For 16 crystals of space group Immm, the mean nearest-neighbour distance and minimum direct gap were calculated with LAK in VASP, and the results are collected in the table.

```
crystal    mean nearest-neighbour distance (Å)  minimum direct gap (eV)
Sr2PdO3                                 2.1992                     1.03
CuBiO2                                  1.9369                     1.06
Ca2PdO3                                 2.1099                     1.08
YSc4N5                                  2.2705                     1.11
Y2ScN3                                  2.3664                     1.20
ScIn2N3                                 2.3011                     1.90
HfTiSi2O8                               1.8373                     1.92
Li2PdO2                                 1.9723                     2.22
ZrHfSi2O8                               1.8500                     2.33
ScGa2N3                                 2.1235                     2.37
ScAl2N3                                 2.0458                     2.95
HfSi2GeO8                               1.8292                     3.34
Hf3SiO8                                 1.9161                     3.43
Si2GeSnO8                               1.8262                     3.44
HfSi2SnO8                               1.8415                     3.60
Si3SnO8                                 1.8010                     4.72
```

Of the crystals in the table, Si3SnO8 has the largest minimum direct gap at 4.72 eV, and Sr2PdO3 has the smallest, at 1.03 eV. Crystals with a larger minimum direct gap tend to have a smaller mean nearest-neighbour distance. The trend does not hold everywhere. Compared with CuBiO2, ScIn2N3 has a larger minimum direct gap (1.90 eV against 1.06 eV), but its mean nearest-neighbour distance is larger (2.3011 Å against 1.9369 Å).